Crystals that contain scandium: density, bulk modulus, Grüneisen parameter and transverse speed of sound

The table below lists the density, bulk modulus, Grüneisen parameter and transverse speed of sound of 8 crystals that contain scandium, all of which were calculated with PBEsol in VASP 6.6.1.

| crystal | structure | density (g/cm³) | bulk modulus (GPa) | Grüneisen parameter at 300 K | transverse speed of sound (km/s) |
|---|---|---|---|---|---|
| ScRh3 | Cu3Au type | 10.11 | 213 | 2.14 | 3.042 |
| ScAl2Ni3 | P-3m1 | 5.92 | 149 | 1.90 | 3.316 |
| Sc2NiPd | Heusler | 6.44 | 122 | 1.88 | 2.634 |
| Sc2TiB6 | R-3m | 4.01 | 220 | 1.26 | 7.494 |
| LuMg3Sc2 | P-3m1 | 4.00 | 50 | 1.24 | 2.613 |
| LuScP2O8 | I-4m2 | 5.17 | 160 | 0.95 | 3.856 |
| Sc7Ti | P-6m2 | 3.33 | 62 | 0.89 | 3.286 |
| Sc2Si2O7 | C2/m | 3.39 | 167 | 0.40 | 4.626 |

The Grüneisen parameter and the density appear to be linked, since a larger Grüneisen parameter generally comes with a higher density in this set. When ScAl2Ni3 and Sc2NiPd are compared, the tendency is reversed: ScAl2Ni3 has the larger Grüneisen parameter, 1.90 against 1.88, yet its density is lower, 5.92 g/cm³ against 6.44 g/cm³. The two ends of the range of Grüneisen parameter are ScRh3, with the largest Grüneisen parameter of 2.14, and Sc2Si2O7, with the smallest Grüneisen parameter of 0.40.